Gap between filled and empty levels and defect formation energy in point defects in crystals that contain zinc

Listed here are 15 point defects in crystals that contain zinc with their gap between filled and empty levels and defect formation energy, as calculated with LDA in Quantum ESPRESSO 7.5.

```json
[
  {"crystal": "MgZnCd4Se6", "crystal structure": "Pm", "defect": "Se vacancy (site 2 of 6), cell of 23 atoms", "gap between filled and empty levels (eV)": 1.28, "defect formation energy (eV)": 2.7},
  {"crystal": "ScZnInO4", "crystal structure": "R3m", "defect": "O vacancy (next to 3 In and 1 Zn), cell of 27 atoms", "gap between filled and empty levels (eV)": 1.26, "defect formation energy (eV)": 4.7},
  {"crystal": "MgZn4CdO6", "crystal structure": "P3m1", "defect": "O vacancy (site 1 of 6), cell of 35 atoms", "gap between filled and empty levels (eV)": 1.13, "defect formation energy (eV)": 2.0},
  {"crystal": "MgZnCdHgTe4", "crystal structure": "I-4", "defect": "Cd-on-Mg antisite, cell of 32 atoms", "gap between filled and empty levels (eV)": 0.59, "defect formation energy (eV)": 1.0},
  {"crystal": "ZnCdSeS", "crystal structure": "P3m1", "defect": "Se-on-S antisite, −1.5% biaxial strain in the (0001) plane, cell of 36 atoms", "gap between filled and empty levels (eV)": 0.44, "defect formation energy (eV)": 0.3},
  {"crystal": "Zn3CdO4", "crystal structure": "P3m1", "defect": "Zn-on-Cd antisite, cell of 32 atoms", "gap between filled and empty levels (eV)": 0.29, "defect formation energy (eV)": -1.2},
  {"crystal": "ZnCd3S4", "crystal structure": "P3m1", "defect": "Zn interstitial, −2.4% biaxial strain in the (0001) plane, cell of 33 atoms", "gap between filled and empty levels (eV)": 0.15, "defect formation energy (eV)": 2.3},
  {"crystal": "Zn2GeSnO6", "crystal structure": "R3", "defect": "Ge vacancy, cell of 39 atoms", "gap between filled and empty levels (eV)": 0.05, "defect formation energy (eV)": 10.5},
  {"crystal": "ZnAl2O4", "crystal structure": "spinel", "defect": "Li interstitial, cell of 29 atoms", "gap between filled and empty levels (eV)": 0.00, "defect formation energy (eV)": 2.7},
  {"crystal": "MgZnO2", "crystal structure": "P3m1", "defect": "Zn vacancy, +1.5% biaxial strain in the (0001) plane, cell of 35 atoms", "gap between filled and empty levels (eV)": 0.00, "defect formation energy (eV)": 6.1},
  {"crystal": "Mg3ZnO4", "crystal structure": "R-3m", "defect": "Zn vacancy, cell of 31 atoms", "gap between filled and empty levels (eV)": 0.00, "defect formation energy (eV)": 5.7},
  {"crystal": "ZnCu2GeSe4", "crystal structure": "I-4", "defect": "Ge vacancy, cell of 31 atoms", "gap between filled and empty levels (eV)": 0.00, "defect formation energy (eV)": 2.2},
  {"crystal": "Mg2ZnO3", "crystal structure": "P-3m1", "defect": "Mg vacancy (site 1 of 2), cell of 47 atoms", "gap between filled and empty levels (eV)": 0.00, "defect formation energy (eV)": 8.0},
  {"crystal": "ZnIn2S4", "crystal structure": "spinel", "defect": "In-on-Zn antisite, cell of 28 atoms", "gap between filled and empty levels (eV)": 0.00, "defect formation energy (eV)": 1.0},
  {"crystal": "InGaZnO4", "crystal structure": "R3m", "defect": "Ga-on-Zn antisite, cell of 28 atoms", "gap between filled and empty levels (eV)": 0.00, "defect formation energy (eV)": -0.2}
]
```

I compared the 6 crystals that contain cadmium with the remainder. Their mean gap between filled and empty levels is 0.65 eV, that of the others 0.15 eV. Knowing the gap between filled and empty levels of a crystal in this table tells little about its defect formation energy.

Each defect is neutral, and its energy is given for exchange of atoms with the pure elements.